**Surface energy, mean nearest-neighbour distance, electron affinity and minimum direct gap of films that contain boron: calculated values**

Listed below are 8 films that contain boron with their surface energy, mean nearest-neighbour distance, electron affinity and minimum direct gap, calculated in CP2K 2026.2 at the PBE level.

| crystal | crystal structure | film | surface energy (J/m²) | mean nearest-neighbour distance (Å) | electron affinity (eV) | minimum direct gap (eV) |
|---|---|---|---|---|---|---|
| AlBN2(11-20) | P3m1 | 4.3 Å | 1.437 | 1.579 | 3.1 | 2.007 |
| AlBPN(11-20) | P3m1 | 9.5 Å | 1.262 | 1.726 | 3.5 | 1.651 |
| BN(110) | zinc blende | 5.1 Å | 2.734 | 1.488 | 4.0 | 3.347 |
| GaBSb2(11-20) | R3m | 4.1 Å | 0.332 | 2.335 | 4.1 | 1.082 |
| InBP2(11-20) | R3m | 3.6 Å | 0.093 | 2.052 | 4.3 | 1.200 |
| BAs(110) | zinc blende | 16.9 Å | 1.464 | 2.068 | 4.5 | 1.630 |
| LiBC5(010) | Amm2 | 7.6 Å | 3.157 | 1.502 | 4.6 | 1.624 |
| BP(110) | zinc blende | 6.4 Å | 1.962 | 1.918 | 5.1 | 1.566 |

The mean nearest-neighbour distance and the minimum direct gap tend to move in opposite directions: where the mean nearest-neighbour distance is larger, the minimum direct gap is mostly smaller. Compared with LiBC5(010), AlBPN(11-20) has a larger mean nearest-neighbour distance (1.726 Å against 1.502 Å) but a minimum direct gap that is larger (1.651 eV against 1.624 eV). This pair runs against the tendency. Splitting the table gives 3 crystals that contain nitrogen, with a mean minimum direct gap of 2.335 eV. The other crystals average 1.420 eV.